Below are the maximum shift of a host atom, outward shift of the neighbours and defect formation energy of 9 aluminium vacancies in crystals that contain nitrogen. They were calculated, not measured. The method was LDA, and the program was VASP 6.6.1.

```
crystal     crystal structure                                      defect  max. shift of a host atom (Å)  mean outward shift of neighbours (Å)  defect formation energy (eV)
Al5BP2N4                 P3m1  Al vacancy (site 3 of 5), cell of 35 atoms                            2.1                                 -0.15                          1.82
YSc2AlN4                  R3m                Al vacancy, cell of 31 atoms                            0.1                                  0.13                          8.24
ScAlInN3                 P3m1                Al vacancy, cell of 23 atoms                            0.2                                  0.14                          7.84
Al3InN4                 Pm-3m                Al vacancy, cell of 31 atoms                            0.2                                  0.18                          5.39
Al5GaN6                    Cm  Al vacancy (site 5 of 5), cell of 35 atoms                            0.2                                  0.20                         10.11
GaAl3N4                 P-43m                Al vacancy, cell of 31 atoms                            0.2                                  0.21                         10.04
Al7GaN8                    Cm  Al vacancy (site 6 of 7), cell of 31 atoms                            0.2                                  0.21                          9.94
GaAlN2                   P3m1                Al vacancy, cell of 35 atoms                            0.2                                  0.22                         10.13
ScAl2Ga3N6               P3m1  Al vacancy (site 2 of 2), cell of 35 atoms                            0.3                                  0.27                         10.09
```

The outward shift of the neighbours ranges from -0.15 Å for the Al vacancy in Al5BP2N4 to 0.27 Å for the Al vacancy in ScAl2Ga3N6. The table shows a tendency. A larger outward shift of the neighbours usually comes with a higher defect formation energy. The Al vacancy in Al3InN4 and the Al vacancy in YSc2AlN4 go against this tendency. The Al vacancy in Al3InN4 has the larger outward shift of the neighbours, 0.18 Å against 0.13 Å. Yet its defect formation energy is lower, 5.39 eV against 8.24 eV. The mean outward shift of the neighbours is 0.22 Å for the 5 crystals that contain gallium. For the rest it is 0.08 Å. The defects are neutral. Their energies refer to atoms exchanged with the pure elements.